### A survey of formation energy, bulk modulus, volume per atom and density in crystals that contain zinc

Listed below are 11 crystals that contain zinc together with their formation energy, bulk modulus, volume per atom and density, as calculated with PBE+D3(BJ) in VASP 6.6.1.

\begin{tabular}{lrrrr}
\hline
crystal & formation energy (eV/atom) & bulk modulus (GPa) & volume per atom (Å³) & density (g/cm³) \\
\hline
Zn2PBr (P3m1) & -0.40 & 37 & 23.42 & 4.283 \\
ZnAl2SnO6 (P-3m1) & -2.16 & 90 & 11.32 & 4.899 \\
MgZnAsCl (P3m1) & -0.69 & 30 & 24.05 & 3.453 \\
Zn2PBr (R3m) & -0.41 & 37 & 23.32 & 4.302 \\
Zn2PI (P3m1) & -0.34 & 35 & 25.23 & 4.748 \\
Zn2NCl (P3m1) & -0.30 & 49 & 16.60 & 4.508 \\
ZnCdCl4 (P2/m) & -1.17 & 23 & 23.21 & 3.811 \\
MgZnAsI (P3m1) & -0.52 & 27 & 28.46 & 4.253 \\
Zn2PCl (P3m1) & -0.42 & 39 & 22.14 & 3.696 \\
Zn2SbI (P3m1) & -0.18 & 29 & 30.88 & 5.101 \\
ZnCdBr4 (C2/m) & -1.03 & 21 & 27.10 & 5.080 \\
\hline
\end{tabular}

Of the crystals in the table, ZnAl2SnO6 has the highest bulk modulus, at 90 GPa, and ZnCdBr4 the lowest, at 21 GPa. As a rule, crystals with a higher bulk modulus tend to have a smaller volume per atom, though the tendency is not strict. The tendency breaks down for Zn2PI and ZnCdCl4: Zn2PI has the higher bulk modulus of the two (35 GPa against 23 GPa), yet its volume per atom (25.23 Å³) is larger than that of ZnCdCl4 (23.21 Å³). Another case is Zn2SbI compared with ZnCdBr4. Although Zn2SbI has a higher bulk modulus (29 GPa versus 21 GPa), its volume per atom (30.88 Å³) is larger than that of ZnCdBr4 (27.10 Å³). Along Zn2PCl 39 GPa, Zn2PBr (P3m1) 37 GPa, Zn2PI 35 GPa, in which one element descends its group of the periodic table, the bulk modulus goes down with every step.